Here are work function, mean nearest-neighbour distance and net spin moment per atom for 8 films with (11-20) faces. Every value was calculated with PBEsol, using GPAW 26.7.0.

| crystal | crystal structure | film | work function (eV) | mean nearest-neighbour distance (Å) | net moment per atom (μB) |
|---|---|---|---|---|---|
| NiCu(11-20) | R-3m | 7.4 Å | 4.55 | 2.40 | 0.20 |
| Ti2CoO3(11-20) | – | 8 Å, Co at the surface | 4.38 | 2.05 | 0.24 |
| NaCrSe2(11-20) | R-3m | 3.7 Å | 4.01 | 2.52 | 0.75 |
| CrCuSe2(11-20) | R3m | 7.4 Å | 4.80 | 2.37 | 0.75 |
| CrCuS2(11-20) | R3m | 3.5 Å | 4.81 | 2.22 | 0.75 |
| VSe(11-20) | – | 7 Å, Se at the surface | 4.38 | 2.47 | 1.03 |
| CrFeTeSe(11-20) | P3m1 | 3.9 Å | 4.38 | 2.43 | 1.04 |
| MnCdTe2(11-20) | P-3m1 | 6.2 Å | 4.80 | 2.72 | 1.17 |

MnCdTe2(11-20) has the largest net spin moment per atom here (1.17 μB), and NiCu(11-20) the smallest (0.20 μB). There is a tendency for mean nearest-neighbour distance and net spin moment per atom to rise together: where the mean nearest-neighbour distance is larger, the net spin moment per atom is usually larger too.

NiCu(11-20) goes against this: its mean nearest-neighbour distance is larger than that of CrCuS2(11-20) (2.40 Å against 2.22 Å), yet its net spin moment per atom is smaller, 0.20 μB against 0.75 μB. Averaged over the 4 crystals that contain selenium, the net spin moment per atom is 0.89 μB, compared with 0.59 μB for the rest.